### The effective electron mass, band gap and mean nearest-neighbour distance of crystals of space group C2 that contain sulfur

Using GPAW at the PBEsol level, the effective electron mass, band gap and mean nearest-neighbour distance were worked out for 10 crystals of space group C2 that contain sulfur, as the table shows.

| crystal | electron mass (mₑ) | band gap (eV) | mean nearest-neighbour distance (Å) |
|---|---|---|---|
| Cs2AlGaS4 | 0.365 | 3.1 | 2.61 |
| Zn4Te2SeS | 0.105 | 0.9 | 2.44 |
| K2Hg3Ge2S8 | 0.375 | 1.4 | 2.39 |
| Al2Ag2SeS3 | 0.185 | 1.6 | 2.34 |
| Ga3InCd2S8 | 0.205 | 1.0 | 2.33 |
| KCrAs2S7 | 0.380 | 0.4 | 2.31 |
| SiGeSn2Se4S4 | 0.274 | 1.6 | 2.27 |
| Ge2SeS3 | 0.655 | 1.9 | 2.26 |
| Na4SiCS6 | 0.859 | 1.3 | 2.20 |
| Si2SeS3 | 0.481 | 2.6 | 2.17 |

No crystal in the table exceeded the mean nearest-neighbour distance of Cs2AlGaS4, which came to 2.61 Å, and none fell below the 2.17 Å of Si2SeS3. Where the effective electron mass was larger, the mean nearest-neighbour distance was usually smaller. The tendency did not hold for Cs2AlGaS4 and Al2Ag2SeS3. Although Cs2AlGaS4 had the larger effective electron mass, 0.365 mₑ against 0.185 mₑ, its mean nearest-neighbour distance was larger (2.61 Å against 2.34 Å). The expected order also failed to hold for K2Hg3Ge2S8 and Ga3InCd2S8. It was K2Hg3Ge2S8 that had the larger effective electron mass, 0.375 mₑ against 0.205 mₑ, but the mean nearest-neighbour distance of K2Hg3Ge2S8 was larger, 2.39 Å against 2.33 Å for Ga3InCd2S8.